# Maximum gap near the Fermi level and substitution energy for point defects in crystals that contain zinc

The table below covers 9 point defects in crystals that contain zinc. For each one it gives the maximum gap near the Fermi level and substitution energy as I computed them with r2SCAN in GPAW.

```
crystal     crystal structure                      defect  max. gap near the Fermi level (eV)  substitution energy (eV)
MgZn5Te3S3                 Pm  Li-doped, cell of 24 atoms                               1.229                     -0.12
LiZnPS4                   I-4  Si-doped, cell of 35 atoms                               3.095                      0.02
K4ZnAsP                   R3m  Cs-doped, cell of 28 atoms                               1.171                      0.18
SrZn2P2                 P-3m1  Al-doped, cell of 30 atoms                               0.973                      0.37
Zn2CdS3                  P3m1  Al-doped, cell of 24 atoms                               2.221                      0.39
ZnS                  wurtzite  Cd-doped, cell of 36 atoms                               2.677                      0.53
Zn3Cd3SeS5                 Cm  Al-doped, cell of 24 atoms                               1.504                      0.89
ZnGeN2                 Pna2_1   B-doped, cell of 32 atoms                               2.523                      1.16
ZnCdSiGeO6                 R3  Cu-doped, cell of 40 atoms                               2.167                      1.93
```

I can't see any clear relation between the substitution energy and the maximum gap near the Fermi level in this table. Averaged over the 3 crystals that contain cadmium, the substitution energy is 1.07 eV. For the rest it is 0.36 eV. Of all the entries, Cu-doped ZnCdSiGeO6 comes out with the highest substitution energy (1.93 eV), while the lowest substitution energy belongs to Li-doped MgZn5Te3S3 (-0.12 eV).

The defects are neutral, and their energies refer to atoms exchanged with the pure elements.